Point defects in crystals that contain gallium: maximum gap near the Fermi level, defect formation energy and maximum shift of a host atom

10 point defects in crystals that contain gallium with their maximum gap near the Fermi level, defect formation energy and maximum shift of a host atom, calculated with r2SCAN in the unnamed code.

| crystal | crystal structure | defect | max. gap near the Fermi level (eV) | defect formation energy (eV) | max. shift of a host atom (Å) |
|---|---|---|---|---|---|
| GaAlP2 | I-42d | Ga-on-Al antisite, cell of 32 atoms | 1.92 | 0.44 | 0.004 |
| GaInAsP | Pmm2 | As-on-P antisite, cell of 32 atoms | 0.71 | 0.03 | 0.067 |
| Ga2In6As7P | Pm | As-on-In antisite (site 4 of 6), cell of 32 atoms | 0.21 | 2.15 | 0.147 |
| Al2GaInN4 | P-42m | Al-on-In antisite, cell of 32 atoms | 2.50 | -3.30 | 0.197 |
| GaInO3 | R32 | H interstitial, cell of 41 atoms | 2.26 | 1.64 | 0.210 |
| AlGaIn2N4 | Pm | N vacancy (site 3 of 4), cell of 31 atoms | 2.16 | 3.02 | 0.264 |
| GaCuW2O8 | P2 | W vacancy (6-fold site), cell of 23 atoms | 1.75 | 12.21 | 0.363 |
| GaCuSiSe4 | I-4 | Si vacancy, cell of 34 atoms | 1.20 | 2.71 | 0.776 |
| ZnAl3GaCdO8 | R3m | F interstitial, cell of 29 atoms | 1.85 | 1.34 | 1.070 |
| Sc2GaInN4 | P3m1 | Sc interstitial, cell of 33 atoms | 1.01 | 2.73 | 1.795 |

The Al-on-In antisite in Al2GaInN4 tops the table in maximum gap near the Fermi level with 2.50 eV, and the As-on-In antisite in Ga2In6As7P comes last with 0.21 eV. No clear link between defect formation energy and maximum gap near the Fermi level appears here.